Young's modulus, bulk modulus and mean nearest-neighbour distance of crystals that contain mercury

The table gives Young's modulus, bulk modulus and mean nearest-neighbour distance for 8 crystals that contain mercury, calculated with PET-OMat-S in UPET 0.3.1.

| crystal | structure | Young's modulus (GPa) | bulk modulus (GPa) | mean nearest-neighbour distance (Å) |
|---|---|---|---|---|
| Cd3HgTe3S | P3m1 | 36.2 | 36.9 | 2.757 |
| MgHgTeSe | P3m1 | 36.8 | 37.4 | 2.720 |
| Ag2HgSiTeSe3 | Cm | 38.3 | 41.7 | 2.490 |
| Hg4TeSe3 | P-43m | 40.0 | 40.1 | 2.746 |
| Hg4Te2SeS | C2/m | 40.0 | 45.9 | 2.896 |
| Zn5HgTe5S | Cm | 52.2 | 42.8 | 2.605 |
| Zn2HgSe2S | I-4m2 | 62.3 | 54.0 | 2.478 |
| BeHgS2 | P3m1 | 75.2 | 62.8 | 2.214 |

BeHgS2 has the highest Young's modulus in the table, 75.2 GPa. The lowest belongs to Cd3HgTe3S, with 36.2 GPa. Where the bulk modulus is higher, the Young's modulus is mostly higher too. The tendency fails for Ag2HgSiTeSe3 and Hg4TeSe3: bulk modulus 41.7 GPa against 40.1 GPa, Young's modulus 38.3 GPa against 40.0 GPa. The crystal with the higher bulk modulus, Ag2HgSiTeSe3, has the lower Young's modulus. The 5 crystals that contain sulfur have a mean Young's modulus of 53.2 GPa, the others one of 38.4 GPa.